## Table of maximum zone-centre phonon frequency without LO shift, mean nearest-neighbour distance and Debye temperature for crystals that contain sulfur

The table below lists the maximum zone-centre phonon frequency without LO shift, mean nearest-neighbour distance and Debye temperature of 10 crystals that contain sulfur, as calculated with SevenNet-l3i5 in SevenNet.

```
crystal             max. phonon at Γ, no LO shift (cm⁻¹)  mean nearest-neighbour distance (Å)  elastic Debye temperature (K)
Pb5Se4S (Immm)                                     174.5                                3.069                            180
GePb5Se2S4 (C2/m)                                  214.3                                2.931                            207
Ca2ZnCdS4 (P4/mmm)                                 290.2                                2.774                            351
Hg5TeSe2S2 (Imm2)                                  232.4                                2.657                            140
Hg4TeSeS2 (Cm)                                     225.2                                2.647                            124
ZnCd5Se3S3 (P3m1)                                  265.7                                2.568                            196
CuAgGeS3 (Cm)                                      367.2                                2.303                            246
HfSi3S8 (C2/m)                                     490.1                                2.289                            388
Zn4SiS6 (Cc)                                       545.7                                2.264                            329
Li4ZrS3O (Cmc2_1)                                  651.4                                2.182                            336
```

In general, a higher maximum zone-centre phonon frequency without LO shift goes together with a higher Debye temperature. Compare Hg5TeSe2S2 with GePb5Se2S4. The maximum zone-centre phonon frequency without LO shift is higher for Hg5TeSe2S2 (232.4 cm⁻¹, against 214.3 cm⁻¹), while the Debye temperature of Hg5TeSe2S2 is lower (140 K, against 207 K). The tendency is also not followed by Hg4TeSeS2 and Pb5Se4S. In this pair it is Hg4TeSeS2 that has the higher maximum zone-centre phonon frequency without LO shift, at 225.2 cm⁻¹ compared with 174.5 cm⁻¹ for Pb5Se4S. Its Debye temperature, however, is lower, amounting to 124 K as against 180 K.